For 6 cobalt-doped crystals that contain nitrogen, the distance to the site's neighbours and change in volume per atom given below were computed with the unnamed code at the r2SCAN+rVV10 level.

| crystal | crystal structure | defect | mean distance to neighbours (Å) | change in volume (%) |
|---|---|---|---|---|
| NbN | NiAs type | Co-doped, cell of 48 atoms | 2.216 | −0.5 |
| GaN | wurtzite | Co-doped, cell of 36 atoms | 1.943 | 0.0 |
| AlN | zinc blende | Co-doped, cell of 54 atoms | 1.938 | 0.2 |
| SiN2 | Pa-3 | Co-doped, cell of 48 atoms | 1.917 | 0.4 |
| Si2N2O | Cmc2_1 | Co-doped, cell of 40 atoms | 1.830 | 1.5 |
| BN | P6_3/mmc | Co-doped, cell of 48 atoms | 1.825 | 2.2 |

The ranking by change in volume per atom is the precise inverse of the ranking by distance to the site's neighbours. The largest change in volume per atom in the table, 2.2 %, belongs to Co-doped BN, and the smallest, −0.5 %, to Co-doped NbN.